### Maximum gap near the Fermi level and maximum atomic spin moment for a set of point defects in crystals that contain gallium

The table below lists the maximum gap near the Fermi level and maximum atomic spin moment of 8 point defects in crystals that contain gallium, all calculated with PBEsol+D3(BJ) in SIESTA 5.4.2. A separate method, PBEsol, was used to relax the crystal structures before these calculations were run.

| crystal | crystal structure | defect | max. gap near the Fermi level (eV) | max. spin moment of an atom (μB) |
|---|---|---|---|---|
| GaN | zinc blende | N interstitial, cell of 33 atoms | 1.15 | 0.4 |
| LiGaSe2 | Pna2_1 | Sb-doped, cell of 32 atoms | 1.19 | 0.6 |
| GaSe | – | Ga-on-Se antisite, sheet, cell of 36 atoms | 0.93 | 0.3 |
| GaAlN2 | Pmn2_1 | O-doped, cell of 32 atoms | 2.16 | 0.3 |
| Cs2LiGaF6 | P-3m1 | Cs vacancy, cell of 29 atoms | 6.52 | 0.1 |
| GaInO3 | R32 | N-doped, cell of 40 atoms | 0.53 | 0.7 |
| Al4Ga4AsP7 | P3m1 | Al vacancy (site 2 of 4), cell of 47 atoms | 0.87 | 0.5 |
| GaCuI4 | I-4 | Ga vacancy, cell of 29 atoms | 1.38 | 0.2 |

Broadly speaking, where the maximum gap near the Fermi level is larger, the maximum atomic spin moment is smaller. Compare Sb-doped LiGaSe2 with the Ga-on-Se antisite in GaSe. Although Sb-doped LiGaSe2 has the larger maximum gap near the Fermi level of the two (1.19 eV and 0.93 eV), its maximum atomic spin moment of 0.6 μB is larger than the 0.3 μB of the Ga-on-Se antisite in GaSe.